Below are calculated maximum atomic spin moments for 9 crystals of space group P4/mmm. The method throughout is PBE, and the code is Quantum ESPRESSO 7.5. Unlike the other columns, the mean atomic mass is simply worked out from the formula.

```
crystal,mean atomic mass (u),max. spin moment of an atom (μB)
Fe3Co2Pd,65,2.94
Fe6Pd5Pt,89,3.03
Zn2GaCoN,55,0.48
Co6SiGe,57,1.15
Fe3Co2Pt,80,2.91
Fe6SiGe,54,2.22
Fe3Co2Ni,57,2.83
Na5CoSO2,26,1.66
Sr2MnHgO4,62,2.30
```

There is a rough trend in the table: a higher mean atomic mass mostly comes with a larger maximum atomic spin moment. For Zn2GaCoN and Na5CoSO2 the rule breaks down. The mean atomic mass is 55 u for Zn2GaCoN and 26 u for Na5CoSO2, while the maximum atomic spin moment is 0.48 μB for Zn2GaCoN and 1.66 μB for Na5CoSO2, so the maximum atomic spin moment of Zn2GaCoN is smaller.